# Surface energy and mean nearest-neighbour distance of films with (100) faces that contain nickel

What follows are the calculated surface energy and mean nearest-neighbour distance of 15 films with (100) faces that contain nickel. The method was MACE-MPA-0, and the program was MACE.

```
crystal	crystal structure	film	surface energy (J/m²)	mean nearest-neighbour distance (Å)
Ni5Pd(100)	C2/m	15.1 Å	2.50	2.461
VNi2(100)	Immm	5.0 Å	2.48	2.396
FeNi(100)	P4/nmm	5.0 Å	2.45	2.429
TiNiSi(100)	P4/nmm	9.0 Å	2.35	2.398
NiRuSi2(100)	P2_1	9.1 Å	2.10	2.332
NiIrSi2(100)	Pmn2_1	6.9 Å	1.89	2.316
MnGaNi2(100)	I4/mmm	5.6 Å	1.76	2.498
NiPtSi2(100)	Pmn2_1	5.3 Å	1.59	2.332
Co2NiSi6(100)	Immm	3.8 Å	1.52	2.303
CoNiSi2(100)	P2_1	4.4 Å	1.38	2.308
NiIrGe2(100)	Pmn2_1	7.3 Å	1.37	2.403
NiPdSiGe(100)	Pmn2_1	6.9 Å	1.31	2.366
BaY2NiO5(100)	Immm	7.5 Å	1.18	2.198
La2InNi2(100)	P4/mbm	3.8 Å	0.85	2.558
CaNiAgP2(100)	I-4m2	8.1 Å	0.75	2.441
```

At the top of the mean nearest-neighbour distance scale sits La2InNi2(100), with 2.558 Å. At the bottom sits BaY2NiO5(100), with 2.198 Å. Knowing the surface energy of a crystal here says little about its mean nearest-neighbour distance.